Computed work function and maximum atomic spin moment for a set of films that contain nickel

We calculated the work function and maximum atomic spin moment of 10 films that contain nickel with PW91 as implemented in SIESTA, and the values are collected in the table. Structural relaxation had been carried out beforehand with PBEsol, and those structures were used without change.

```
crystal,crystal structure,film,work function (eV),max. spin moment of an atom (μB)
MnNi3(111),Cu3Au type,8.1 Å,4.5,3.756
FeCo3Ni3Pd2(11-20),–,"8 Å, Fe at the surface",3.8,3.307
FeNi3(100),I4/mmm,5.2 Å,4.5,3.077
FeCoNi2(110),Pmmm,8.0 Å,4.9,2.915
FeNi(101),P4/mmm,10.1 Å,4.8,2.814
Fe2Ni2AsP(11-20),R-3m,5.6 Å,4.1,2.256
Co3Ni3Pd2Pt(11-20),–,"8 Å, Pt at the surface",4.5,2.053
CoNiPt2(110),Pmmm,8.6 Å,5.3,1.998
MgNi2O3(10-10),P-3m1,10.3 Å,4.4,1.516
Ni2Cu3(001),C2/m,10.6 Å,4.5,0.305
```

Of the crystals in the table, CoNiPt2(110) had the largest work function (5.3 eV) and FeCo3Ni3Pd2(11-20) the smallest work function (3.8 eV). The work function and the maximum atomic spin moment did not show any consistent trend with respect to each other in this set.